For 7 crystals that contain strontium, the effective hole mass, volume per atom and minimum direct gap were calculated with PBE+D3(BJ) using CP2K and are given below.

| crystal | structure | hole mass (mₑ) | volume per atom (Å³) | minimum direct gap (eV) |
|---|---|---|---|---|
| SrCa3Zn2N4 | Amm2 | 0.77 | 16.64 | 0.8 |
| SrSeS | Cc | 1.13 | 26.94 | 0.9 |
| SrCaPI | Pmm2 | 0.96 | 41.44 | 1.1 |
| BaSrMgTeO6 | F-43m | 1.13 | 13.36 | 1.6 |
| Sr2SeO | R-3m | 0.51 | 23.05 | 2.3 |
| Sr2SO | R-3m | 0.62 | 21.71 | 2.8 |
| SrCl2 | fluorite | 1.06 | 28.54 | 5.6 |

Among the crystals listed, SrCl2 has the largest minimum direct gap, at 5.6 eV, and SrCa3Zn2N4 the smallest, at 0.8 eV. The minimum direct gap and the effective hole mass vary largely independently of each other in the table.

Calculations of this kind do not show whether all of these crystals can be made, and some of them exist only on paper.